Point defects in crystals that contain scandium: defect formation energy and outward shift of the neighbours

MACE calculations with MACE-MPA-0 give the defect formation energy and outward shift of the neighbours of the 11 point defects in crystals that contain scandium listed here.

```
crystal    crystal structure                                                                        defect  defect formation energy (eV)  mean outward shift of neighbours (Å)
ScAl2InO6                 R3                                                  Sc vacancy, cell of 39 atoms                        12.054                                 0.189
Y2Sc4O9                   R3                                     Y vacancy (7-fold site), cell of 59 atoms                         9.057                                 0.302
Sc4AlN5                 C2/m                                    Sc vacancy (site 1 of 2), cell of 29 atoms                         7.770                                 0.139
ScAl3O6                   R3                                     O vacancy (site 1 of 2), cell of 39 atoms                         7.286                                 0.121
Sc2O3                   R-3c                                                   O vacancy, cell of 39 atoms                         6.327                                 0.154
ScAl2N3               P6_3mc                                    N vacancy (next to 4 Al), cell of 47 atoms                         4.948                                -0.030
ScAl2GaO6                 R3                                           Ga-on-Sc antisite, cell of 40 atoms                         3.961                                -0.064
ScAlN2                  R-3m                                           Al-on-Sc antisite, cell of 28 atoms                         1.646                                -0.084
ScAl                    R-3m  Sc-on-Al antisite, +4.5% biaxial strain in the (111) plane, cell of 32 atoms                         0.027                                 0.091
ThSc3As4               Pm-3m                                           Sc-on-Th antisite, cell of 32 atoms                        -0.639                                -0.098
ScNbGe2O8                I-4                             Nb-on-Ge antisite (site 1 of 2), cell of 24 atoms                        -3.011                                 0.110
```

Crystals with a higher defect formation energy mostly have a larger outward shift of the neighbours as well. The Ga-on-Sc antisite in ScAl2GaO6 and the Nb-on-Ge antisite in ScNbGe2O8 run against this trend. The defect formation energy of the Ga-on-Sc antisite in ScAl2GaO6 is higher (3.961 eV against -3.011 eV), but its outward shift of the neighbours is smaller (-0.064 Å against 0.110 Å). Extremes of defect formation energy: the Sc vacancy in ScAl2InO6 at 12.054 eV and the Nb-on-Ge antisite in ScNbGe2O8 at -3.011 eV. Energies are given for neutral defects, referenced to the pure elements for exchanged atoms.